Calculated ionisation energy, electron affinity and minimum direct gap for films that contain aluminium

The table lists ionisation energy, electron affinity and minimum direct gap for 7 films that contain aluminium. All values were calculated with rev-vdW-DF2 in CP2K. The structures used here come from a prior relaxation with r2SCAN.

```json
[
  {"crystal": "AlInO3(10-10)", "crystal structure": "P6_3/mmc", "film": "5.7 Å", "ionisation energy (eV)": 6.16, "electron affinity (eV)": 4.681, "minimum direct gap (eV)": 1.5},
  {"crystal": "ScAl5N6(010)", "crystal structure": "C2/m", "film": "13.2 Å", "ionisation energy (eV)": 4.83, "electron affinity (eV)": 3.839, "minimum direct gap (eV)": 1.0},
  {"crystal": "Al4GaSb5(010)", "crystal structure": "Imm2", "film": "10.9 Å", "ionisation energy (eV)": 4.86, "electron affinity (eV)": 4.243, "minimum direct gap (eV)": 1.1},
  {"crystal": "Al2GaAsP2(010)", "crystal structure": "Imm2", "film": "7.8 Å", "ionisation energy (eV)": 5.63, "electron affinity (eV)": 4.381, "minimum direct gap (eV)": 1.7},
  {"crystal": "AlGa3PN3(010)", "crystal structure": "Cm", "film": "6.7 Å", "ionisation energy (eV)": 5.53, "electron affinity (eV)": 3.975, "minimum direct gap (eV)": 1.5},
  {"crystal": "AlBN2(11-20)", "crystal structure": "R3m", "film": "4.3 Å", "ionisation energy (eV)": 5.00, "electron affinity (eV)": 3.873, "minimum direct gap (eV)": 1.1},
  {"crystal": "Sc3AlN4(11-20)", "crystal structure": "R-3m", "film": "7.8 Å", "ionisation energy (eV)": 3.59, "electron affinity (eV)": 3.348, "minimum direct gap (eV)": 0.3}
]
```

The electron affinity is largest for AlInO3(10-10) (4.681 eV) and smallest for Sc3AlN4(11-20) (3.348 eV). The electron affinity and the ionisation energy mostly rise together. Where the electron affinity is larger, the ionisation energy is usually higher too. Al4GaSb5(010) and AlGa3PN3(010) are an example of an exception. Although the electron affinity of Al4GaSb5(010) is larger, at 4.243 eV against 3.975 eV, its ionisation energy is lower, at 4.86 eV against 5.53 eV.